## Crystals of space group Pmn2_1 and their density and mean nearest-neighbour distance

The table lists the density and mean nearest-neighbour distance of 11 crystals of space group Pmn2_1, calculated with optB88-vdW in CP2K 2026.2. No calculation is needed for the mean atomic mass, which follows from the composition given by the formula.

```
crystal	mean atomic mass (u)	density (g/cm³)	mean nearest-neighbour distance (Å)
GeSnTe2	112	5.680	2.91
SnPbCl4	78	4.762	2.84
WSe2	114	8.628	2.57
Sn2AsF	83	5.118	2.54
TiPtSi2	75	7.906	2.53
Sn2PF	72	4.673	2.49
Sn2NF	68	5.667	2.28
PbO	112	8.958	2.28
Ga2AsN	57	5.499	2.12
HfNF	70	8.676	2.09
SiCN2	17	3.119	1.55
```

The largest mean nearest-neighbour distance in the table belongs to GeSnTe2 (2.91 Å), the smallest mean nearest-neighbour distance to SiCN2 (1.55 Å). A higher mean atomic mass is, for most entries, accompanied by a larger mean nearest-neighbour distance. One exception concerns PbO and SnPbCl4. The mean atomic mass is higher for PbO (112 u) than for SnPbCl4 (78 u), whereas the mean nearest-neighbour distance is smaller for PbO (2.28 Å) than for SnPbCl4 (2.84 Å). Replacing one element successively by those below it in its group raises the mean nearest-neighbour distance at each step (Sn2NF 2.28 Å, Sn2PF 2.49 Å, Sn2AsF 2.54 Å).